The table below lists the volume per atom, density and band gap of 10 crystals of space group R3m that contain tellurium. All values were calculated with PBE in VASP.

<table>
<tr><th>crystal</th><th>volume per atom (Å³)</th><th>density (g/cm³)</th><th>band gap (eV)</th></tr>
<tr><td>LiAlTe2</td><td>30.55</td><td>3.93</td><td>0.30</td></tr>
<tr><td>ZrSn3TeS7</td><td>25.75</td><td>4.30</td><td>0.22</td></tr>
<tr><td>Mg2Zn5CdTe8</td><td>31.55</td><td>4.96</td><td>0.91</td></tr>
<tr><td>NaBiTeSe</td><td>30.55</td><td>5.96</td><td>1.14</td></tr>
<tr><td>Zn2Cd3Hg2Te7</td><td>34.49</td><td>6.06</td><td>0.00</td></tr>
<tr><td>ZnHgTeS</td><td>28.05</td><td>6.30</td><td>0.00</td></tr>
<tr><td>Cd4SnTeSe4</td><td>25.34</td><td>6.63</td><td>0.00</td></tr>
<tr><td>GaAuTe2</td><td>31.86</td><td>6.80</td><td>0.00</td></tr>
<tr><td>CuHgTeS</td><td>25.73</td><td>6.84</td><td>0.00</td></tr>
<tr><td>MgHgPb3Te5</td><td>32.40</td><td>7.61</td><td>0.00</td></tr>
</table>

The density ranges from 3.93 g/cm³ for LiAlTe2 to 7.61 g/cm³ for MgHgPb3Te5. In general, the band gap tends to be smaller where the density is higher. This is a tendency, not a strict rule. Not all crystals follow the trend, as NaBiTeSe and LiAlTe2 show. The density is higher for NaBiTeSe (5.96 g/cm³ versus 3.93 g/cm³), but the band gap of NaBiTeSe, 1.14 eV, is larger than that of LiAlTe2, 0.30 eV.